Computed values of maximum gap near the Fermi level and distance to the site's neighbours for point defects in crystals that contain titanium

Calculations with PBEsol in Quantum ESPRESSO yield the maximum gap near the Fermi level and distance to the site's neighbours of 13 point defects in crystals that contain titanium, which the table collects.

\begin{tabular}{lrrrr}
\hline
crystal & crystal structure & defect & max. gap near the Fermi level (eV) & mean distance to neighbours (Å) \\
\hline
Zr2TiPb3O9 & Pm & 5.56\% P & 0.200 & 2.730 \\
Ba2TiPbO6 & P4mm & V-doped, cell of 40 atoms & 0.700 & 1.835 \\
TiNiSi & half-Heusler & 25\% Co & 0.710 & 2.370 \\
BaSrTi2O6 & Amm2 & 16.7\% N & 0.902 & 1.949 \\
ZrHfTi2O8 & Imm2 & Bi-doped, cell of 36 atoms & 1.068 & 2.195 \\
BaTiO3 & R3m & V-doped, +1\% biaxial strain in the (0001) plane, cell of 35 atoms & 1.610 & 1.857 \\
ZrTiPb2O6 & P4mm & Sb-doped, cell of 30 atoms & 1.868 & 2.176 \\
HfTiO4 & Pmn2\_1 & Sb-doped, cell of 24 atoms & 1.984 & 2.059 \\
SrTiO3 & cubic perovskite & Ta-doped, cell of 40 atoms & 2.014 & 1.964 \\
TiCdCl6 & – & Hf-doped, sheet, cell of 32 atoms & 2.079 & 2.454 \\
TiInF4 & P-43m & Pb-doped, cell of 24 atoms & 2.238 & 3.446 \\
TiO2 & Pnma & Nb-doped, cell of 24 atoms & 2.781 & 1.923 \\
Zr2HfTiO8 & I-4 & Ta-doped, cell of 48 atoms & 3.616 & 1.903 \\
\hline
\end{tabular}

Knowing the distance to the site's neighbours of a crystal here says little about its maximum gap near the Fermi level. Taking the 3 crystals that contain lead as a group, their mean maximum gap near the Fermi level is 0.923 eV, against 1.900 eV for all others. With 3.616 eV, Ta-doped Zr2HfTiO8 has the largest maximum gap near the Fermi level of all, while the maximum gap near the Fermi level of Zr2TiPb3O9 with 5.56% P, 0.200 eV, is the smallest in the table. BaSrTi2O6 with 16.7% N and Nb-doped TiO2 have nearly the same distance to the site's neighbours, 1.949 Å and 1.923 Å, but clearly different maximum gap near the Fermi level: 0.902 eV against 2.781 eV.